Calculations with PBE in VASP gave the density of states near the Fermi level, mean nearest-neighbour distance, work function and surface energy of 15 films with (110) faces that contain iridium. The table shows the results.

| crystal | crystal structure | film | DOS within 0.2 eV of the Fermi level (states/eV per atom) | mean nearest-neighbour distance (Å) | work function (eV) | surface energy (J/m²) |
|---|---|---|---|---|---|---|
| Al3NiCuIr(110) | P4mm | 8.4 Å | 0.40 | 2.51 | 4.778 | 1.4 |
| Al3NiRhIr(110) | P4mm | 8.4 Å | 0.42 | 2.52 | 4.862 | 1.7 |
| HfIrSi2(110) | Pmn2_1 | 9.9 Å | 0.44 | 2.49 | 4.700 | 1.3 |
| TaIrSi2(110) | Pmn2_1 | 10.0 Å | 0.47 | 2.45 | 4.653 | 1.0 |
| Al2PtIr(110) | P4/mmm | 8.2 Å | 0.51 | 2.60 | 5.004 | 1.8 |
| IrTe2(110) | C2/m | 9.3 Å | 0.55 | 2.58 | 4.911 | 0.9 |
| IrMo(110) | Pmma | 8.2 Å | 0.97 | 2.61 | 4.440 | 3.1 |
| AgIrRu2(110) | Pmmm | 8.9 Å | 1.25 | 2.62 | 4.982 | 1.8 |
| Co3Ir(110) | Cmc2_1 | 4.4 Å | 1.29 | 2.44 | 4.835 | 2.6 |
| IrRu(110) | P4/mmm | 9.6 Å | 1.33 | 2.65 | 5.218 | 3.1 |
| PdIr(110) | P4/mmm | 7.8 Å | 1.43 | 2.67 | 5.238 | 2.1 |
| Co2NiIr(110) | Pmmm | 4.2 Å | 1.48 | 2.47 | 5.083 | 2.0 |
| Ni2AuIr(110) | Pmmm | 6.5 Å | 1.54 | 2.55 | 5.196 | 1.5 |
| RhIr(110) | Pmmm | 6.7 Å | 1.56 | 2.67 | 5.229 | 2.2 |
| NiIr(110) | P4/mmm | 11.3 Å | 1.59 | 2.56 | 5.254 | 2.6 |

NiIr(110) has the highest density of states near the Fermi level in the table, 1.59 states/eV per atom. Al3NiCuIr(110) has the lowest, 0.40 states/eV per atom. Crystals with a higher density of states near the Fermi level mostly have a larger work function as well.

IrMo(110) and Al3NiRhIr(110) break the pattern. The density of states near the Fermi level is 0.97 states/eV per atom for IrMo(110) and 0.42 states/eV per atom for Al3NiRhIr(110). The work function is 4.440 eV for IrMo(110) and 4.862 eV for Al3NiRhIr(110), so that of IrMo(110) is smaller. Co3Ir(110) and Al2PtIr(110) also break the trend. Co3Ir(110) has the higher density of states near the Fermi level, 1.29 states/eV per atom compared with 0.51 states/eV per atom. But its work function, 4.835 eV, is smaller than the 5.004 eV of Al2PtIr(110).